# Elastic constant C13 and formation energy in a set of crystals of space group P-3m1

The table below lists the elastic constant C13 and formation energy of 10 crystals of space group P-3m1, all calculated with PBEsol in GPAW.

| crystal | C13 (GPa) | formation energy (eV/atom) |
|---|---|---|
| KIrS2 | 40 | -0.771 |
| Ba3As2S8 | 14 | -1.113 |
| LiIrS2 | 40 | -0.808 |
| CuPdSb2 | 74 | -0.252 |
| CaCu2Se2 | 46 | -0.840 |
| Ta2Mo | 189 | -0.094 |
| NaIrS2 | 41 | -0.756 |
| InAg2Au | 87 | 0.012 |
| SnPb2Se3 | 41 | -0.500 |
| SnPb2Te2S | 39 | -0.385 |

The elastic constant C13 spans from 14 GPa for Ba3As2S8 to 189 GPa for Ta2Mo. As a rule of thumb for this table, the formation energy is higher in crystals whose elastic constant C13 is higher. The tendency does not hold everywhere. Compare CaCu2Se2 and SnPb2Te2S: the elastic constant C13 is 46 GPa for CaCu2Se2 and 39 GPa for SnPb2Te2S, while the formation energy is -0.840 eV/atom for CaCu2Se2 and -0.385 eV/atom for SnPb2Te2S, so the formation energy of CaCu2Se2 is lower. The 5 crystals that contain sulfur have a mean elastic constant C13 of 35 GPa, the others one of 87 GPa.